**Band gap and maximum atomic spin moment across crystals of three elements**

The values below are calculated with WC in GPAW and cover the band gap and maximum atomic spin moment of 8 crystals of three elements. Before these calculations, the crystal structures are relaxed with r2SCAN. The mean atomic mass follows from the formula alone and is not a result of the calculations.

| crystal | structure | mean atomic mass (u) | band gap (eV) | max. spin moment of an atom (μB) |
|---|---|---|---|---|
| MnRhAs | P-62m | 77.6 | 0.00 | 3.33 |
| GaFeCo2 | Heusler | 60.9 | 0.00 | 2.66 |
| MnRhSb | half-Heusler | 93.2 | 0.00 | 3.47 |
| MoBiF6 | R-3 | 52.4 | 1.41 | 2.40 |
| Mn5SiB2 | I4/mcm | 40.5 | 0.00 | 1.67 |
| CrAgO2 | R-3m | 48.0 | 0.42 | 2.68 |
| K2CuCl4 | P4/mmm | 40.5 | 0.20 | 0.48 |
| CrAuO2 | R-3m | 70.2 | 0.59 | 2.69 |

Crystals that contain manganese, 3 in number, reach a mean band gap of 0.00 eV, while the others reach 0.52 eV. Knowing the mean atomic mass of a crystal here says little about its band gap.